Values of band gaps were calculated for 11 crystals that contain zinc using revTPSS in VASP 6.6.1 and are tabulated here. The crystal structures were relaxed with PBE before these calculations. Unlike the other columns, the mean atomic mass follows from the formula alone. Not every crystal here is known to be makeable. Some exist only on paper, and calculations of this kind do not settle the question.

```
crystal,structure,mean atomic mass (u),band gap (eV)
ZnPb3Te2S2,P4/mmm,125.8,0.0
MgZn5Bi4,P-42m,118.7,0.0
Zn2NiHg,P4/mmm,97.5,0.0
ZnCdSn2O4,P4/mmm,59.9,0.0
ZnSnS3,R3c,56.1,0.5
Zn2GeSnS6,R3,51.4,0.2
ZnIn2O4,spinel,51.3,1.2
ZnS,R3m,48.7,2.2
Mg4ZnPd,C2/m,44.8,0.0
Mg2ZnCdO4,R3m,36.3,1.3
Sc2ZnO4,spinel,31.3,3.0
```

A mean band gap of 1.4 eV is found for the 4 crystals that contain oxygen. The other crystals average 0.4 eV. There is an inverse tendency: where the mean atomic mass is higher, the band gap is usually smaller. One exception is ZnSnS3 compared with Mg4ZnPd. Its mean atomic mass of 56.1 u exceeds the 44.8 u of Mg4ZnPd, while its band gap of 0.5 eV is larger than the 0.0 eV of Mg4ZnPd.